In this exercise we examine 15 crystals that contain antimony. The table reports their volume per atom, shear modulus, transverse speed of sound and Poisson's ratio, each calculated with PBEsol as implemented in the unnamed code.

```
crystal     structure  volume per atom (Å³)  shear modulus (GPa)  transverse speed of sound (km/s)  Poisson's ratio
GaIn6Sb7           R3                33.694                21.50                             1.947             0.29
GaIn5Sb6         P3m1                33.635                20.53                             1.905             0.29
In4Sb3P         P-43m                32.142                21.19                             1.958             0.30
Zn2Sn2Sb3P         C2                28.559                26.71                             2.192             0.28
In4SbP3         P-43m                27.548                26.96                             2.304             0.30
ZnSiSb2         I-42d                27.053                32.12                             2.492             0.26
ZnSnSbP            Cc                26.247                31.40                             2.428             0.27
Zn2Sn2SbP3         C2                24.201                35.36                             2.660             0.27
LiSbSe2      I4_1/amd                22.390                31.18                             2.422             0.24
Al6SbAsP4        C222                22.119                40.79                             3.676             0.28
PtSb        NiAs type                20.596                35.04                             1.656             0.39
Al4SbAs3        Pm-3m                19.424                19.09                             1.983             0.39
Li9Sb2As         Immm                16.102                29.54                             3.004             0.17
LiScRhSb        F-43m                16.078                61.98                             2.946             0.28
Li9SbAs2         Immm                15.067                31.11                             3.184             0.17
```

In most cases, the crystals whose transverse speed of sound is higher are those whose Poisson's ratio is lower. Consider, as a counterexample, Al6SbAsP4 and LiSbSe2. The transverse speed of sound is 3.676 km/s for Al6SbAsP4 and 2.422 km/s for LiSbSe2, whereas the Poisson's ratio is 0.28 and 0.24, so the Poisson's ratio of Al6SbAsP4 is higher despite its higher transverse speed of sound.

These calculations say nothing about whether all of the crystals can be made. Some are purely hypothetical and exist only on paper.